# Point defects in crystals that contain cadmium: distance to the site's neighbours, maximum gap near the Fermi level and change in volume per atom

The distance to the site's neighbours, maximum gap near the Fermi level and change in volume per atom shown for the following 10 point defects in crystals that contain cadmium were obtained by calculation, with PBE as the method and the unnamed code as the code.

| crystal | crystal structure | defect | mean distance to neighbours (Å) | max. gap near the Fermi level (eV) | change in volume (%) |
|---|---|---|---|---|---|
| Mg2ZnCdTe4 | P1 | In-doped, cell of 32 atoms | 2.993 | 0.885 | 2.2 |
| CdCu2SnS4 | I-42m | Se-doped, cell of 32 atoms | 2.540 | 0.588 | 0.9 |
| ZnCd2S3 | Imm2 | As-doped, cell of 30 atoms | 2.537 | 0.969 | 0.9 |
| ZnCdSeS | Pmm2 | As-doped, cell of 32 atoms | 2.519 | 0.778 | 0.8 |
| Cd6Te2SeS3 | P31m | As-doped, cell of 36 atoms | 2.607 | 0.377 | 0.4 |
| Mg2ZnCdO4 | Amm2 | In-doped, cell of 32 atoms | 2.101 | 1.421 | 0.4 |
| Zn6CdO7 | C2/m | 7.14% N | 2.201 | 0.241 | 0.1 |
| Zn3CdO4 | Pm | Al-doped, −1.5% biaxial strain in the (001) plane, cell of 32 atoms | 1.803 | 0.415 | -0.2 |
| Cd4SeS3 | Pmm2 | Al-doped, cell of 32 atoms | 2.321 | 0.784 | -0.5 |
| CdS | P6_3mc | 4.17% B | 1.999 | 0.783 | -2.3 |

On the whole, the distance to the site's neighbours and the change in volume per atom rise together: a larger distance to the site's neighbours mostly goes with a larger change in volume per atom. One exception is As-doped Cd6Te2SeS3. Its distance to the site's neighbours of 2.607 Å is larger than the 2.537 Å of As-doped ZnCd2S3, but its change in volume per atom, 0.4 %, is smaller than that of As-doped ZnCd2S3, 0.9 %. Taking only the 6 crystals that contain zinc, the change in volume per atom averages 0.7 %. The remaining crystals average -0.4 %. The change in volume per atom ranges from -2.3 % for CdS with 4.17% B to 2.2 % for In-doped Mg2ZnCdTe4.